# Single layers: mean nearest-neighbour distance and band gap

The table lists 16 single layers with their mean nearest-neighbour distance and band gap, calculated with rVV10 in the unnamed plane-wave code.

| crystal | mean nearest-neighbour distance (Å) | band gap (eV) |
|---|---|---|
| MnSb2F12 | 1.949 | 1.303 |
| Sn3Se3S | 2.697 | 0.276 |
| Al3GaSbN3 | 2.039 | 0.000 |
| BiSb5Te6Se3 | 3.033 | 0.647 |
| SbS2 | 2.327 | 1.308 |
| Cd2AsPSe6 | 2.410 | 0.936 |
| ZnPbO2 | 2.120 | 1.552 |
| SnPb3O4 | 2.293 | 2.318 |
| Sn4Se7S | 2.731 | 0.639 |
| Al2Bi2As3Br3 | 2.534 | 0.887 |
| ScBiSb2Te6 | 2.996 | 0.901 |
| ScSbTe2Se | 2.891 | 0.896 |
| Sc4Te5Se | 2.824 | 0.423 |
| NiPS4 | 2.105 | 0.000 |
| ZrTaSn2Se8 | 2.690 | 0.000 |
| GeSnI2Br2 | 2.977 | 1.641 |

In this set, the band gap and the mean nearest-neighbour distance appear unrelated.